Niobium-doped crystals: substitution energy, distance to the site's neighbours and change in volume per atom

For 12 niobium-doped crystals, substitution energy, distance to the site's neighbours and change in volume per atom as calculated with PET-MAD-S 1.6 using UPET.

```
crystal   crystal structure                                                               defect  substitution energy (eV)  mean distance to neighbours (Å)  change in volume (%)
IrRuO4                 Cmmm                                           Nb-doped, cell of 24 atoms                     -5.41                            1.985                   1.5
V3Ni                  Pm-3n                                           Nb-doped, cell of 32 atoms                      0.45                            2.748                   1.4
W2Si3Ge                Cmmm                                           Nb-doped, cell of 24 atoms                     -0.55                            2.628                   1.0
W2MoSi6                C222                                           Nb-doped, cell of 36 atoms                     -0.28                            2.629                   0.6
TiSi2                P6_222                                           Nb-doped, cell of 27 atoms                     -0.15                            2.680                   0.5
Ti6Ga2C              P4/mmm                                           Nb-doped, cell of 36 atoms                      0.13                            2.859                   0.2
TaVC2                  R-3m                                           Nb-doped, cell of 28 atoms                      0.16                            2.208                   0.2
HfTiSi2                R-3m                                           Nb-doped, cell of 32 atoms                      0.37                            2.557                   0.2
TaP                  I4_1md                                           Nb-doped, cell of 36 atoms                     -0.21                            2.538                   0.1
ZrMo2              I4_1/amd  Nb-doped, −0.8% biaxial strain in the (001) plane, cell of 24 atoms                      0.49                            3.140                  -0.6
ZrCuSiAs             P4/nmm                                           Nb-doped, cell of 32 atoms                      1.21                            2.736                  -1.1
ZrWCO                   R3m                                           Nb-doped, cell of 28 atoms                      0.93                            2.285                  -1.4
```

Mostly, a crystal with a higher substitution energy has a smaller change in volume per atom. Against the trend, Nb-doped V3Ni has a higher substitution energy than Nb-doped TaP, 0.45 eV against -0.21 eV, while its change in volume per atom of 1.4 % is larger than the 0.1 % of Nb-doped TaP. The defects are neutral, and their energies refer to atoms exchanged with the pure elements.